# Crystals that contain tungsten: formation energy and net spin moment per atom

Calculations with PBEsol in Quantum ESPRESSO gave the formation energy and net spin moment per atom of 10 crystals that contain tungsten. The table below shows the results. The mean atomic mass depends only on the formula. The calculations do not affect it. Calculations of this kind do not show whether all of these crystals can be made. Some of them exist only on paper.

```
crystal,structure,formation energy (eV/atom),mean atomic mass (u),net moment per atom (μB)
TiNiCuW,F-43m,0.143,88.5,0.101
TiNbVWO8,Pmmm,-2.541,42.0,0.195
VWCN,I-4m2,-0.408,65.2,0.042
Ta4Cr3WN8,P-6m2,-0.884,73.5,0.190
CrRu2WN4,P3m1,-0.070,61.8,0.221
NbV2WO8,Cmm2,-2.415,42.2,0.217
Ti2VWO8,Pm,-2.671,38.2,0.169
VW3O8,Cmmm,-2.108,60.9,0.055
Sr2MnWO6,Fm-3m,-2.528,51.0,0.340
Cr3WO8,Cmmm,-2.104,39.0,0.660
```

The formation energy ranges from −2.671 eV/atom for Ti2VWO8 to 0.143 eV/atom for TiNiCuW. Most crystals with a higher formation energy also show a higher mean atomic mass. Cr3WO8 and Sr2MnWO6 are an exception. Cr3WO8 has the higher formation energy (−2.104 eV/atom against −2.528 eV/atom). Yet its mean atomic mass is lower, at 39.0 u against 51.0 u. The formation energy of CrRu2WN4, −0.070 eV/atom, is higher than the −0.884 eV/atom of Ta4Cr3WN8. Even so, the mean atomic mass of CrRu2WN4 is lower, at 61.8 u compared with 73.5 u for Ta4Cr3WN8. This is also an exception. The 6 crystals that contain oxygen have a mean formation energy of −2.394 eV/atom. The others have a mean of −0.305 eV/atom. VW3O8 and Cr3WO8 have nearly the same formation energy, −2.108 eV/atom and −2.104 eV/atom. Their mean atomic mass differs clearly, at 60.9 u and 39.0 u.